What the table holds is the longitudinal speed of sound, density, Young's modulus and mean nearest-neighbour distance of 19 crystals of space group C2/m that contain nitrogen, and every value comes from a PBEsol calculation run in the unnamed code.

```
crystal,longitudinal speed of sound (km/s),density (g/cm³),Young's modulus (GPa),mean nearest-neighbour distance (Å)
ZnCd2C3N6,5.493,4.7,75.0,1.50
La2SeNF,4.142,6.0,78.4,2.51
Ba6NO3F2,4.170,6.1,80.8,2.69
Y2C3N6,6.851,3.6,119.5,1.43
YAlN2,7.378,4.9,233.8,2.05
Hf6Al2CN,5.056,11.5,254.2,2.36
Sc2Ga2InN5,7.444,6.4,288.8,2.16
Y3Sc2InN6,7.566,5.9,291.3,2.28
Sc2GaIn2N5,7.266,6.7,293.3,2.20
Ca3Zr2HfN6,7.668,6.1,322.1,2.29
Sc4GaN5,9.023,4.9,343.7,2.19
Sc4InN5,8.614,5.3,344.3,2.21
Sc4AlGaN6,9.242,4.8,351.6,2.13
Sc5InN6,8.819,5.2,354.5,2.21
YSc4N5,9.181,4.8,363.5,2.22
Sc4AlN5,9.971,4.3,384.8,2.17
Sc5AlN6,9.966,4.3,389.9,2.17
Hf2V2CN3,6.795,10.4,397.5,2.07
Zr3Ti2NbN6,8.545,7.0,423.8,2.18
```

Of all the crystals here, Sc4AlN5 gives the highest longitudinal speed of sound, 9.971 km/s, and La2SeNF the lowest longitudinal speed of sound, 4.142 km/s. There's a trend here: go to a higher longitudinal speed of sound and the Young's modulus tends to be higher too. One exception is Sc4GaN5 against Hf2V2CN3: Sc4GaN5 has the higher longitudinal speed of sound (9.023 km/s against 6.795 km/s), yet its Young's modulus is lower, 343.7 GPa against 397.5 GPa. Averaging the longitudinal speed of sound over the 10 crystals that contain scandium gives 8.709 km/s. Over the others it gives 6.233 km/s.